# Calculated density and mean nearest-neighbour distance for crystals of two elements

Using GPAW 26.7.0 with PBEsol, we computed the density and mean nearest-neighbour distance of 9 crystals of two elements. The table gives the values. Unlike the other columns, the mean atomic mass followed directly from the formula.

```
crystal	structure	density (g/cm³)	mean nearest-neighbour distance (Å)	mean atomic mass (u)
AlCu3	P6_3/mmc	7.48	2.56	54
Si3Sn	R3m	3.61	2.41	51
SiSn5	P3m1	5.38	2.71	104
NbAg	P4/nmm	9.72	2.80	100
TeSe2	C2	6.09	2.56	95
Zn3Bi2	Pn-3m	7.63	2.79	123
SiGe3	P2_1/m	4.61	2.42	61
Ca3Au8	Im-3m	11.72	2.84	154
CoNi7	Fm-3m	9.35	2.45	59
```

At the top of the range for mean nearest-neighbour distance was Ca3Au8 with 2.84 Å. At the bottom was Si3Sn with 2.41 Å. In most cases, the crystals with the higher mean atomic mass also showed the larger mean nearest-neighbour distance. An exception to this was found in SiGe3 compared with AlCu3: 61 u against 54 u for the mean atomic mass, which is higher for SiGe3, but 2.42 Å against 2.56 Å for the mean nearest-neighbour distance, which is smaller for SiGe3.